The table below lists the transverse speed of sound and volume per atom of 11 crystals that contain aluminium, all calculated with RPBE in VASP 6.6.1.

| crystal | structure | transverse speed of sound (km/s) | volume per atom (Å³) |
|---|---|---|---|
| AlN | rock salt | 7.207 | 8.562 |
| ScAl3N4 | Pm-3m | 6.647 | 9.552 |
| ScAlN2 | P4/mmm | 6.296 | 10.401 |
| Sc3AlN4 | Pm-3m | 6.075 | 11.146 |
| Ba2TaAlO6 | Fm-3m | 3.424 | 13.390 |
| AlRu | CsCl type | 3.674 | 13.762 |
| Al2RhIr | P4/mmm | 2.969 | 13.835 |
| AlP | zinc blende | 4.565 | 21.234 |
| Al4AsP3 | P-43m | 4.155 | 21.897 |
| Al3As2P | I-4m2 | 3.658 | 23.065 |
| Ga3AlAs4 | P-43m | 2.933 | 24.365 |

The transverse speed of sound is highest for AlN (7.207 km/s) and lowest for Ga3AlAs4 (2.933 km/s). As a rule, though not without exceptions, the crystals whose transverse speed of sound is higher have a smaller volume per atom. AlP and Ba2TaAlO6 are an example that does not fit. Although the transverse speed of sound of AlP is higher (4.565 km/s, versus 3.424 km/s for Ba2TaAlO6), its volume per atom is larger (21.234 Å³, versus 13.390 Å³). In transverse speed of sound, Al2RhIr and Ga3AlAs4 hardly differ (2.969 km/s and 2.933 km/s). In volume per atom, on the other hand, they are clearly different (13.835 Å³ and 24.365 Å³).